**Results for crystals that contain indium: formation energy and density**

This table holds formation energy and density for 12 crystals that contain indium. The values come from PBE calculations run in the unnamed code. The mean atomic mass is fixed by the chemical formula rather than computed.

| crystal | structure | formation energy (eV/atom) | density (g/cm³) | mean atomic mass (u) |
|---|---|---|---|---|
| Ga4In4As3P5 | Amm2 | −0.298 | 4.712 | 69.9 |
| AlGaIn2Se3S3 | P1 | −0.574 | 4.906 | 65.9 |
| In2SbP | Cm | −0.147 | 5.101 | 95.6 |
| Al2In3As3N2 | Cm | −0.218 | 5.299 | 65.1 |
| GaIn6Sb7 | R3m | −0.119 | 5.367 | 115.1 |
| In3Sb2As | C222 | −0.147 | 5.376 | 110.5 |
| In2SbAs | I-42m | −0.167 | 5.377 | 106.6 |
| Zn4AlInO7 | P6_3/mmc | −1.736 | 5.507 | 39.6 |
| AlInO3 | R3c | −2.201 | 5.981 | 38.0 |
| InSn | NiAs type | 0.103 | 6.464 | 116.8 |
| GaIn3O6 | R3 | −1.573 | 6.849 | 51.0 |
| In3AuSn4 | C2/m | 0.028 | 7.316 | 127.0 |

Of all entries, InSn has the highest formation energy (0.103 eV/atom) and AlInO3 the lowest formation energy (−2.201 eV/atom). The mean atomic mass and the formation energy tend to rise together: a higher mean atomic mass usually comes with a higher formation energy. Ga4In4As3P5 and Al2In3As3N2 go against this. The mean atomic mass is 69.9 u for Ga4In4As3P5 and 65.1 u for Al2In3As3N2, while the formation energy is −0.298 eV/atom for Ga4In4As3P5 and −0.218 eV/atom for Al2In3As3N2, so Ga4In4As3P5 has the lower formation energy despite its higher mean atomic mass. Of the crystals in the table, 3 contain oxygen. Their mean formation energy is −1.837 eV/atom, and that of the others is −0.171 eV/atom.